**Values of minimum direct gap, density and mean nearest-neighbour distance across crystals that contain indium**

For this entry we calculated the minimum direct gap, density and mean nearest-neighbour distance of 7 crystals that contain indium, using PBEsol as implemented in VASP 6.6.1.

\begin{tabular}{lrrr}
\hline
crystal & minimum direct gap (eV) & density (g/cm³) & mean nearest-neighbour distance (Å) \\
\hline
In2CdGeO6 (R3) & 1.17 & 7.037 & 1.995 \\
Ba2VInO6 (Fm-3m) & 1.79 & 6.754 & 2.107 \\
ScIn5N6 (R3) & 0.60 & 6.369 & 2.131 \\
YInN2 (P4/nmm) & 0.67 & 7.136 & 2.283 \\
Ga3InP4 (I-42m) & 1.33 & 4.365 & 2.377 \\
Ba3In2Cl2O5 (I4/mmm) & 2.27 & 5.856 & 2.440 \\
AlIn2AsP2 (Imm2) & 0.99 & 4.453 & 2.441 \\
\hline
\end{tabular}

On the whole, the density goes down as the mean nearest-neighbour distance goes up. Expect some exceptions. For YInN2 and Ba2VInO6 the rule breaks down. The mean nearest-neighbour distance is 2.283 Å for YInN2 and 2.107 Å for Ba2VInO6, while the density is 7.136 g/cm³ for YInN2 and 6.754 g/cm³ for Ba2VInO6, so the density of YInN2 is higher. For Ba3In2Cl2O5 the mean nearest-neighbour distance is 2.440 Å and the density is 5.856 g/cm³. For AlIn2AsP2 the mean nearest-neighbour distance is almost the same, 2.441 Å, but the density is 4.453 g/cm³.